**Change in volume per atom and density of states near the Fermi level computed for a set of point defects in crystals that contain lanthanum**

This table collects calculated change in volume per atom and density of states near the Fermi level for 10 point defects in crystals that contain lanthanum, obtained with r2SCAN in VASP.

<table>
<tr><th>crystal</th><th>crystal structure</th><th>defect</th><th>change in volume (%)</th><th>DOS within 0.4 eV of the Fermi level (states/eV per atom)</th></tr>
<tr><td>LaY</td><td>P3m1</td><td>12.5% K</td><td>2.1</td><td>1.486</td></tr>
<tr><td>La4Bi3</td><td>I-43d</td><td>16.7% Mg</td><td>0.3</td><td>1.003</td></tr>
<tr><td>LaAu</td><td>Cmcm</td><td>Y-doped, cell of 24 atoms</td><td>-1.2</td><td>0.746</td></tr>
<tr><td>LaTe</td><td>rock salt</td><td>Cl-doped, cell of 32 atoms</td><td>-1.4</td><td>0.687</td></tr>
<tr><td>CaLaCd2</td><td>Heusler</td><td>12.5% Sc</td><td>-1.4</td><td>0.678</td></tr>
<tr><td>LaRu2P2</td><td>I4/mmm</td><td>25% Ag</td><td>3.6</td><td>0.631</td></tr>
<tr><td>LaRu2Si2</td><td>I4/mmm</td><td>Sb-doped, cell of 25 atoms</td><td>2.4</td><td>0.438</td></tr>
<tr><td>LaC2</td><td>I4/mmm</td><td>S-doped, cell of 24 atoms</td><td>1.7</td><td>0.308</td></tr>
<tr><td>LaIrGe3</td><td>I4mm</td><td>Sb-doped, cell of 25 atoms</td><td>1.9</td><td>0.307</td></tr>
<tr><td>LaIrSi3</td><td>I4mm</td><td>3.7% Al</td><td>0.4</td><td>0.299</td></tr>
</table>

No clear trend links the change in volume per atom to the density of states near the Fermi level here. Among these crystals, the density of states near the Fermi level is highest for LaY with 12.5% K (1.486 states/eV per atom) and lowest for LaIrSi3 with 3.7% Al (0.299 states/eV per atom).